## A table of formation energy and density for crystals that contain nitrogen

The formation energy and density in this table came from PW91 calculations run in SIESTA, one for each of the 12 crystals that contain nitrogen.

```
crystal      structure  formation energy (eV/atom)  density (g/cm³)
Y2Al5InN8         R-3m                     −1.1689            5.246
MgHf4ZnI2N6     I4/mmm                     −1.3356            8.856
TiTa2NbN4         P2/m                     −1.3764           10.966
AlGaIn2N4          I-4                     −0.5806            5.836
AlIn2BN4          P3m1                     −0.3295            5.478
Sr6AlGaN6          P-6                     −1.0102            4.285
TaNbN2             P-6                     −1.4458           10.791
Hf2TiCN2          Imm2                     −1.6872           10.766
NbN              P-62m                     −1.4324            7.641
Hf2TiN3           P2/m                     −1.9543           11.036
Al2In3BN6         P31m                     −0.4769            5.490
HfMoCN             P-6                     −0.7793           10.321
```

Looking down the formation energy column, AlIn2BN4 came out on top with −0.3295 eV/atom, while Hf2TiN3 was at the other end with −1.9543 eV/atom. Crystals whose density was higher usually had a formation energy that was lower, with some exceptions. AlGaIn2N4 and Y2Al5InN8 were among the cases that broke the trend. With 5.836 g/cm³, AlGaIn2N4 had a density that was higher than the 5.246 g/cm³ of Y2Al5InN8, and still its formation energy of −0.5806 eV/atom was higher than the −1.1689 eV/atom of Y2Al5InN8. We grouped together the 4 crystals that contain indium. Their formation energy averaged −0.6390 eV/atom, while the other crystals averaged −1.3777 eV/atom. Calculations like these did not tell us whether all of these crystals can be made, and some of them exist only on paper.